## Surface energy and mean nearest-neighbour distance of films that contain zinc

The table holds calculated surface energy and mean nearest-neighbour distance of 10 films that contain zinc. Method: SevenNet-0. Program: SevenNet.

| crystal | crystal structure | film | surface energy (J/m²) | mean nearest-neighbour distance (Å) |
|---|---|---|---|---|
| MgZn2O3(010) | Imm2 | 14.5 Å | 0.917 | 1.9666 |
| Zn2SiO4(110) | I-42d | 12.4 Å | 0.820 | 1.7309 |
| Zn2GaNO2(100) | Cmc2_1 | 9.6 Å | 0.671 | 1.9360 |
| ZnSiP2(110) | I-42d | 7.6 Å | 0.632 | 2.2527 |
| Li3ZnSn(11-20) | R3m | 9.1 Å | 0.530 | 2.7126 |
| Zn3Be3Se2S4(010) | Cm | 5.6 Å | 0.414 | 2.1364 |
| Zn2Cd2SeS3(11-20) | R3m | 4.0 Å | 0.263 | 2.3699 |
| ZnCdSe2(010) | Cm | 8.3 Å | 0.241 | 2.4981 |
| MgZnTe2(11-20) | R3m | 4.4 Å | 0.199 | 2.6480 |
| MgZnCd3Te5(11-20) | R3m | 4.5 Å | 0.147 | 2.7243 |

MgZnCd3Te5(11-20) has the largest mean nearest-neighbour distance in the table, 2.7243 Å. The smallest mean nearest-neighbour distance belongs to Zn2SiO4(110), with 1.7309 Å. Where the surface energy is higher, the mean nearest-neighbour distance is mostly smaller. Li3ZnSn(11-20) does not follow this. Its surface energy is higher than that of Zn2Cd2SeS3(11-20), 0.530 J/m² against 0.263 J/m². Yet its mean nearest-neighbour distance is larger: 2.7126 Å against 2.3699 Å.